**Results for Young's modulus, mean nearest-neighbour distance, Poisson's ratio and elastic constant C33 of crystals of space group R3m that contain arsenic**

The Young's modulus, mean nearest-neighbour distance, Poisson's ratio and elastic constant C33 of 12 crystals of space group R3m that contain arsenic have been calculated with PET-MAD-S 1.6, using UPET. The results are collected in the following table.

```
crystal      Young's modulus (GPa)  mean nearest-neighbour distance (Å)  Poisson's ratio  C33 (GPa)
ZnPtAs2                       32.3                               2.4034            0.431      104.9
AlGa4As4N                     64.6                               2.2922            0.361      175.9
K4BeAsP                       21.2                               2.7635            0.316       47.0
AlIn3Sb3As                    57.8                               2.6391            0.299       87.1
ZnAlAsS                       95.1                               2.3613            0.267      136.6
Al4SbAsP2                     96.2                               2.4289            0.263      142.4
AlInB2As4                    117.7                               2.2201            0.262      208.4
Al2Ga2Sb3As                   79.5                               2.5836            0.258      113.5
Al4AsP3                      113.7                               2.3801            0.253      156.7
Ga7Sb5As2                     81.3                               2.5673            0.244      112.4
Ga5SbAsP3                    104.9                               2.4002            0.242      146.1
Al3B2AsP4                    154.6                               2.1670            0.225      242.1
```

The mean nearest-neighbour distance ranges from 2.1670 Å for Al3B2AsP4 to 2.7635 Å for K4BeAsP. Crystals with a higher elastic constant C33 tend to have a smaller mean nearest-neighbour distance. This tendency is not followed by Al2Ga2Sb3As and ZnPtAs2. Although Al2Ga2Sb3As has the higher elastic constant C33 (113.5 GPa, compared with 104.9 GPa for ZnPtAs2), its mean nearest-neighbour distance of 2.5836 Å is larger than the 2.4034 Å of ZnPtAs2.